# Effective electron mass and minimum direct gap across a set of crystals that contain oxygen

SIESTA 5.4.2 was used with RPBE to calculate effective electron mass and minimum direct gap. The calculations cover 10 crystals that contain oxygen. The table below gives the results. Structure relaxation was done in a separate step with r2SCAN.

| crystal | structure | electron mass (mₑ) | minimum direct gap (eV) |
|---|---|---|---|
| Zr3HfO8 | Pmm2 | 0.8 | 4.245 |
| La4Y2O9 | C2/m | 1.5 | 4.085 |
| LaYSc2O6 | P-3m1 | 1.0 | 3.316 |
| TaNbO5 | Pmc2_1 | 0.8 | 2.688 |
| HfAl2SnO6 | P4/mmm | 0.5 | 2.266 |
| NaCuO | I4/mmm | 0.6 | 1.507 |
| RbCuO | I4/mmm | 0.5 | 1.246 |
| CsCuO | I4/mmm | 0.5 | 1.239 |
| MgZn4CdO6 | Cm | 0.2 | 0.974 |
| In2O3 | P3_121 | 0.1 | 0.555 |

In this table, a larger effective electron mass tends to go with a larger minimum direct gap. The tendency has exceptions. LaYSc2O6 and Zr3HfO8 are an example of an exception. Although the effective electron mass of LaYSc2O6 is larger, at 1.0 mₑ against 0.8 mₑ, its minimum direct gap is smaller, at 3.316 eV against 4.245 eV. The minimum direct gap is largest for Zr3HfO8 (4.245 eV) and smallest for In2O3 (0.555 eV).